Debye temperature, bulk modulus, Poisson's ratio and shear modulus of crystals of space group Aem2

Here we collect 17 crystals of space group Aem2 together with their Debye temperature, bulk modulus, Poisson's ratio and shear modulus. Every value was calculated with PET-OMat-S, using UPET.

```
crystal        elastic Debye temperature (K)  bulk modulus (GPa)  Poisson's ratio  shear modulus (GPa)
ScAl2InN4                              584.7                 154           0.2921                 74.1
CoNiB                                  584.4                 259           0.3196                106.3
Hf3TaSiGe                              352.3                 148           0.2284                 97.9
Al2Ga2SbAs2P                           338.8                  61           0.2463                 37.3
CdCu2SiS4                              290.0                  59           0.3279                 22.9
Zn2GeSnAs4                             271.0                  53           0.2642                 29.6
ZnIn2S4                                244.0                  33           0.2604                 18.7
BeCu2SnSe4                             242.2                  57           0.3274                 22.2
MgGePb2N4                              241.1                  92           0.3792                 24.2
TiZnCu2Se2S2                           231.9                  65           0.3821                 16.6
CuAgHgGeSe4                            182.3                  49           0.3530                 15.8
MgZnCd2Te4                             174.9                  36           0.3215                 14.5
CdAg2SnSe4                             160.8                  40           0.3666                 11.8
GaInAg2Te4                             155.6                  36           0.3427                 12.7
MgCdHg2Te3S                            155.4                  36           0.3371                 13.3
Ag2HgGeTe3Se                           152.5                  39           0.3494                 12.9
CdAg2SnTe2Se2                          147.5                  37           0.3674                 10.9
```

The Poisson's ratio is highest for TiZnCu2Se2S2, at 0.3821, and lowest for Hf3TaSiGe, at 0.2284. The Debye temperature and the Poisson's ratio tend to move in opposite directions: crystals with a higher Debye temperature usually have a lower Poisson's ratio.

MgGePb2N4 and MgCdHg2Te3S go against this. Although MgGePb2N4 has the higher Debye temperature of the two (241.1 K and 155.4 K), its Poisson's ratio of 0.3792 is higher than the 0.3371 of MgCdHg2Te3S. Splitting the table in two, we find a mean Poisson's ratio of 0.3577 for the 6 crystals that contain selenium and of 0.3018 for the rest.